The table below lists the maximum gap near the Fermi level and defect formation energy of 10 point defects in crystals that contain selenium, all calculated with PBEsol in GPAW.

| crystal | crystal structure | defect | max. gap near the Fermi level (eV) | defect formation energy (eV) |
|---|---|---|---|---|
| RbAuSe | Cmcm | Rb-on-Au antisite, +1.5% biaxial strain in the (001) plane, cell of 24 atoms | 1.60 | -0.26 |
| ZnSe | I-4m2 | Zn interstitial, +1.2% biaxial strain in the (001) plane, cell of 33 atoms | 0.53 | 3.98 |
| Ga2SeS | – | S-on-Se antisite, sheet, cell of 36 atoms | 2.12 | -0.26 |
| NaBiSeS | R3m | Bi-on-Se antisite, cell of 28 atoms | 0.86 | 2.39 |
| In2CdSe4 | I-4 | In-on-Cd antisite, cell of 35 atoms | 0.76 | 0.72 |
| Cd3TeSeS | P3m1 | Se interstitial, cell of 25 atoms | 0.27 | 1.30 |
| MgPb5Se4S2 | P-1 | Se-on-Pb antisite (next to 2 S and 4 Se), cell of 36 atoms | 0.39 | 1.94 |
| Sb2Se3 | – | Se-on-Sb antisite, sheet, cell of 35 atoms | 0.29 | 1.07 |
| Ga2CdSe4 | I-4 | Ga-on-Cd antisite, +3% biaxial strain in the (001) plane, cell of 35 atoms | 1.15 | 0.91 |
| Mo3Se2S4 | – | S-on-Se antisite (site 2 of 2), sheet, cell of 27 atoms | 1.70 | -0.40 |

In these crystals, a higher defect formation energy generally goes along with a smaller maximum gap near the Fermi level. Comparing the Zn interstitial in ZnSe with the Se interstitial in Cd3TeSeS shows a departure from the tendency: the Zn interstitial in ZnSe has the higher defect formation energy (3.98 eV versus 1.30 eV) but the larger maximum gap near the Fermi level (0.53 eV versus 0.27 eV). Of the crystals listed, the S-on-Se antisite in Ga2SeS has the largest maximum gap near the Fermi level (2.12 eV), while the smallest maximum gap near the Fermi level belongs to the Se interstitial in Cd3TeSeS (0.27 eV).

Here the defects carry no charge, and each energy refers to exchange of atoms with the pure elements.